# Computed band gaps for a set of crystals of space group I-4

The band gaps in this table belong to 9 crystals of space group I-4 and result from calculations with SCAN in VASP. The structures come from an earlier relaxation with PBEsol, not with the method used here. Note the difference in origin: the calculations give the other values, while the formula gives the mean atomic mass.

```
crystal     band gap (eV)  mean atomic mass (u)
In2CuTe4            0.000                 114.8
Al2HgTe4            1.274                 109.3
Mg2SiSnSb4          0.841                  85.3
CsLaAu4O8           1.809                  84.8
Mg2SiSnAs4          1.474                  61.9
SrCaSnPbO6          1.266                  55.0
Mg2SiSnP4           1.950                  39.9
Mg2SiSnN4           2.550                  31.4
Si5GeN8             4.165                  23.2
```

Si5GeN8 has the largest band gap in the table, 4.165 eV, and In2CuTe4 has the smallest, 0.000 eV. In general, a higher mean atomic mass goes with a smaller band gap in this table. CsLaAu4O8 does not fit this tendency: its mean atomic mass is higher than that of SrCaSnPbO6 (84.8 u against 55.0 u), yet its band gap is larger, 1.809 eV against 1.266 eV. The mean band gap is 2.196 eV for the 5 crystals that contain silicon and 1.087 eV for the rest. Only one element changes in Mg2SiSnN4 2.550 eV, Mg2SiSnP4 1.950 eV, Mg2SiSnAs4 1.474 eV, Mg2SiSnSb4 0.841 eV, moving down its group, and each step lowers the band gap.